Computed distance to the site's neighbours and change in volume per atom across point defects in crystals that contain phosphorus

Collected here are the distance to the site's neighbours and change in volume per atom of 12 point defects in crystals that contain phosphorus, as obtained from PET-OMat-S calculations in UPET.

| crystal | crystal structure | defect | mean distance to neighbours (Å) | change in volume (%) |
|---|---|---|---|---|
| InBP2 | P3m1 | Zn-doped, cell of 36 atoms | 2.3380 | -2.24 |
| GaIn3P4 | R3m | Ge-doped, cell of 32 atoms | 2.4792 | 0.50 |
| Ga2SbP | R3m | 25% S | 2.4859 | 1.87 |
| AlGa7P6N2 | R3m | Si-doped, cell of 48 atoms | 2.4983 | 2.24 |
| Ga3InP4 | R3m | S-doped, cell of 32 atoms | 2.5119 | 0.36 |
| NaZnP | P4/nmm | Cu-doped, +3% biaxial strain in the (001) plane, cell of 24 atoms | 2.5252 | -0.28 |
| CaCuP | P6_3/mmc | 25% Cd | 2.5407 | 8.23 |
| In2PN | P-4m2 | As-doped, cell of 32 atoms | 2.5900 | 0.75 |
| Ga2In2Sb3P | R3m | 8.33% S | 2.6142 | -0.96 |
| InTlP2 | Cm | 12.5% Ge, −2% biaxial strain in the (11-20) plane | 2.6280 | 1.11 |
| Ga2In5As5P2 | R3m | Pb-doped, cell of 56 atoms | 2.7176 | 0.70 |
| In3SbAsP | Cm | 25% S | 2.7240 | -1.76 |

Judging from these values, change in volume per atom and distance to the site's neighbours are not related in any evident manner. A mean change in volume per atom of -0.19 % is found for the 8 crystals that contain indium, compared with 3.02 % for the others. At one end of the range lies CaCuP with 25% Cd, with a change in volume per atom of 8.23 %. At the other lies Zn-doped InBP2, with -2.24 %.